Computed values of ionisation energy and minimum direct gap for films with (100) faces that contain tin

For each of 15 films with (100) faces that contain tin, we calculated the ionisation energy and minimum direct gap with HSE06, using VASP, and the results are collected in the table below. Keep in mind that a different method, PBE, was used to relax the crystal structures before these calculations were done.

| crystal | crystal structure | film | ionisation energy (eV) | minimum direct gap (eV) |
|---|---|---|---|---|
| SnPb4Te4Se(100) | Imm2 | 9.1 Å | 4.849 | 1.23 |
| Mg2SiSnN4(100) | I-4 | 4.7 Å | 5.033 | 1.75 |
| SnPbSe2(100) | P4/nmm | 4.3 Å | 5.134 | 2.00 |
| SiSn(100) | Pmm2 | 10.7 Å, H-capped | 4.885 | 1.49 |
| Si2Sn(100) | C2/m | 12.3 Å, H-capped | 4.812 | 1.23 |
| TiSnO4(100) | I-4m2 | 7.8 Å | 8.214 | 4.51 |
| Sn2SeS(100) | Pmn2_1 | 4.1 Å | 5.340 | 1.60 |
| ScSnSe2I(100) | I-4m2 | 9.0 Å | 6.161 | 2.08 |
| SnO2(100) | rutile | 7.2 Å | 9.054 | 3.15 |
| Si3Ge2Sn(100) | Imm2 | 8.1 Å, H-capped | 4.894 | 1.57 |
| Sn4PbSe5(100) | I4/mmm | 8.6 Å | 4.920 | 1.35 |
| Si3GeSn2(100) | Imm2 | 6.2 Å, H-capped | 4.968 | 1.59 |
| Mg6SiGeSn(100) | Imm2 | 9.2 Å | 4.019 | 0.88 |
| SnSiO4(100) | I-4 | 8.0 Å | 9.678 | 4.79 |
| TiSnPb2O6(100) | I4/m | 11.4 Å | 6.687 | 3.26 |

SnSiO4(100) stands out with the largest minimum direct gap in the table (4.79 eV), while the smallest minimum direct gap belongs to Mg6SiGeSn(100) (0.88 eV). As a rule, though not without exceptions, the crystals whose ionisation energy is higher also have a larger minimum direct gap. Sn2SeS(100) and Mg2SiSnN4(100) are an example that does not fit. Although the ionisation energy of Sn2SeS(100) is higher (5.340 eV, versus 5.033 eV for Mg2SiSnN4(100)), its minimum direct gap is smaller (1.60 eV, versus 1.75 eV).